**Calculated maximum zone-centre phonon frequency without LO shift, formation energy and lattice parameter a of crystals of space group P6/mmm that contain iridium**

The following table gives calculated values for the maximum zone-centre phonon frequency without LO shift, formation energy and lattice parameter a of 10 crystals of space group P6/mmm that contain iridium. The calculations were carried out in MACE with MACE-MPA-0.

```
crystal     max. phonon at Γ, no LO shift (cm⁻¹)  formation energy (eV/atom)  a (Å)
YIr5                                       192.4                     -0.2608  5.293
Ir6MoSi6                                   482.4                     -0.2377  5.303
ThIr5                                      183.9                     -0.4103  5.343
NbIr6Ge6                                   280.1                     -0.1112  5.454
MgGa6Ir6                                   267.3                     -0.2740  5.455
CaZrIr6Si4                                 457.1                     -0.7192  5.531
CeYIr6B4                                   740.1                     -0.6843  5.553
BaHfIr6Si4                                 465.3                     -0.5717  5.572
BaTiIr6Si4                                 468.9                     -0.4672  5.595
BaZrIr6Si4                                 454.9                     -0.6179  5.599
```

Among these crystals, the lattice parameter a is largest for BaZrIr6Si4 and smallest for YIr5, with values of 5.599 Å and 5.293 Å respectively. When we compare formation energy and lattice parameter a, we find that they tend to move in opposite directions: a higher formation energy mostly goes with a smaller lattice parameter a. Not every crystal fits this picture. For BaTiIr6Si4 the formation energy is -0.4672 eV/atom, which is higher than the -0.7192 eV/atom of CaZrIr6Si4, but for CaZrIr6Si4 the lattice parameter a is 5.531 Å, and that of BaTiIr6Si4, 5.595 Å, is larger. As we go down the group in the series BaTiIr6Si4 5.595 Å, BaZrIr6Si4 5.599 Å, BaHfIr6Si4 5.572 Å, the lattice parameter a does not follow a steady trend. Averaged over the 3 crystals that contain barium, the lattice parameter a comes to 5.589 Å, compared with 5.419 Å for the others.